# Computed elastic constant C13 and mean nearest-neighbour distance for a set of crystals of space group R-3 that contain oxygen

The following table reports the elastic constant C13 and mean nearest-neighbour distance of 13 crystals of space group R-3 that contain oxygen. All values were computed at the MACE-MPA-0 level with MACE 0.3.16. Some of the crystals considered here exist only on paper, and calculations of this type cannot show whether all of them can be made.

```
crystal    C13 (GPa)  mean nearest-neighbour distance (Å)
MgTiB2O6        68.6                                1.523
ScFeBi2O6       35.9                                2.148
MgHfB2O6        64.3                                1.535
La2BeSnO6       94.2                                2.031
ZrCdB2O6        81.8                                1.559
KBiO3           16.7                                2.260
Na2TaAsO6       78.1                                1.985
Li2NbOsO6       97.5                                1.981
CuHgC2O6        63.2                                1.492
ZrCdO3          84.5                                2.116
Sc2AlRuO6       98.4                                1.957
ZnSiO3          72.5                                1.833
La2YGaO6        63.7                                2.121
```

Within this set, the mean nearest-neighbour distance does not vary in any consistent way with the elastic constant C13. The highest elastic constant C13 in the table is that of Sc2AlRuO6, at 98.4 GPa, whereas KBiO3, at 16.7 GPa, has the lowest. Although CuHgC2O6 and La2YGaO6 have nearly the same elastic constant C13 (63.2 GPa and 63.7 GPa), their mean nearest-neighbour distance differs markedly (1.492 Å and 2.121 Å).